Surface energy, net spin moment per atom, work function and mean nearest-neighbour distance across films with (0001) faces, calculated values

The surface energy, net spin moment per atom, work function and mean nearest-neighbour distance of 6 films with (0001) faces are tabulated below. I obtained them from calculations with r2SCAN, carried out in the unnamed code.

```json
[
  {"crystal": "MgCuO3(0001)", "crystal structure": "R-3", "film": "18.2 Å", "surface energy (J/m²)": 0.8, "net moment per atom (μB)": 0.200, "work function (eV)": 7.7, "mean nearest-neighbour distance (Å)": 1.9088},
  {"crystal": "ZrFe6Ge4(0001)", "crystal structure": "R-3m", "film": "13.1 Å", "surface energy (J/m²)": 1.5, "net moment per atom (μB)": 1.515, "work function (eV)": 5.2, "mean nearest-neighbour distance (Å)": 2.5447},
  {"crystal": "Co(0001)", "crystal structure": "hcp", "film": "10.1 Å", "surface energy (J/m²)": 2.3, "net moment per atom (μB)": 1.824, "work function (eV)": 5.0, "mean nearest-neighbour distance (Å)": 2.4231},
  {"crystal": "Ni(0001)", "crystal structure": "R-3m", "film": "12.0 Å", "surface energy (J/m²)": 2.0, "net moment per atom (μB)": 0.758, "work function (eV)": 4.9, "mean nearest-neighbour distance (Å)": 2.4460},
  {"crystal": "InNi3(0001)", "crystal structure": "P6_3/mmc", "film": "10.4 Å", "surface energy (J/m²)": 1.6, "net moment per atom (μB)": 0.305, "work function (eV)": 4.7, "mean nearest-neighbour distance (Å)": 2.5018},
  {"crystal": "Sr3MnN3(0001)", "crystal structure": "P6_3/m", "film": "5.2 Å", "surface energy (J/m²)": 0.7, "net moment per atom (μB)": 0.143, "work function (eV)": 2.6, "mean nearest-neighbour distance (Å)": 2.0769}
]
```

Of all entries, Co(0001) shows the largest net spin moment per atom (1.824 μB), while Sr3MnN3(0001) shows the smallest net spin moment per atom (0.143 μB). In general, a higher surface energy goes with a larger net spin moment per atom in this set, with some exceptions. I find that Ni(0001) and ZrFe6Ge4(0001) break the tendency. Ni(0001) has the higher surface energy (2.0 J/m² to 1.5 J/m²), while its net spin moment per atom, 0.758 μB, is smaller than that of ZrFe6Ge4(0001), 1.515 μB.